For 9 crystals of space group Pmm2, the mean nearest-neighbour distance and formation energy were calculated with MACE-MPA-0. The program used was MACE. The table below shows the results. The mean atomic mass follows from the chemical formula alone, so it is not a calculated result.

```
crystal	mean nearest-neighbour distance (Å)	mean atomic mass (u)	formation energy (eV/atom)
AlGaPN	2.07	35	-0.541
Ti4TeO7	1.97	36	-2.844
ScTaGe2O6	1.96	47	-2.324
MnFe2Ni7Pd2	2.54	66	-0.081
MgZnHg2S4	2.48	77	-0.609
Ta3AlCN3	2.13	78	-0.806
In2Ni6BiSb	2.53	91	-0.039
HfTa3W2N6	2.19	98	-0.792
Hf3TiSe8	2.58	101	-1.178
```

When the crystals are compared by mean nearest-neighbour distance, those with a larger mean nearest-neighbour distance mostly also have a higher mean atomic mass. The tendency does not hold for MnFe2Ni7Pd2 and HfTa3W2N6. For MnFe2Ni7Pd2, the mean nearest-neighbour distance is 2.54 Å and the mean atomic mass is 66 u. For HfTa3W2N6, they are 2.19 Å and 98 u. So MnFe2Ni7Pd2 has the larger mean nearest-neighbour distance but the lower mean atomic mass. Likewise, AlGaPN does not follow the tendency when set against ScTaGe2O6. With 2.07 Å, AlGaPN has the larger mean nearest-neighbour distance, while ScTaGe2O6 has 1.96 Å. The mean atomic mass of AlGaPN, however, is lower: 35 u, where ScTaGe2O6 has 47 u. Of all crystals in the table, Hf3TiSe8 has the largest mean nearest-neighbour distance and ScTaGe2O6 the smallest.

These calculations say nothing about whether every crystal listed can actually be made. Some are known only from calculations.